The table below lists the density and mean nearest-neighbour distance of 9 crystals that contain cadmium, as calculated with LDA in GPAW. The mean atomic mass is not a result of the calculations. It follows directly from the chemical formula.

| crystal | structure | density (g/cm³) | mean nearest-neighbour distance (Å) | mean atomic mass (u) |
|---|---|---|---|---|
| HgCdTe2 | R3m | 7.166 | 2.7720 | 142.05 |
| InCdPS | R3m | 4.971 | 2.4934 | 72.57 |
| CdPtH6 | R-3 | 7.581 | 1.6805 | 39.19 |
| SrCd3O4 | Pm-3m | 7.606 | 2.3718 | 61.11 |
| CdHgTeSe | Pmm2 | 7.151 | 2.6631 | 129.89 |
| CdSnO2 | I4mm | 6.380 | 2.1336 | 65.78 |
| CdCuF4 | P4/mmm | 6.304 | 2.1760 | 41.99 |
| Zn2CdTe3 | P3m1 | 6.062 | 2.6150 | 104.33 |
| CdTe | P3_121 | 6.884 | 2.7906 | 120.00 |

The largest mean nearest-neighbour distance in the table belongs to CdTe, at 2.7906 Å, and the smallest to CdPtH6, at 1.6805 Å. Crystals with a larger mean nearest-neighbour distance mostly have a higher mean atomic mass as well. Compare SrCd3O4 with CdSnO2. The mean nearest-neighbour distance of SrCd3O4 is 2.3718 Å, that of CdSnO2 2.1336 Å, and yet the mean atomic mass of SrCd3O4 (61.11 u) is lower than that of CdSnO2 (65.78 u).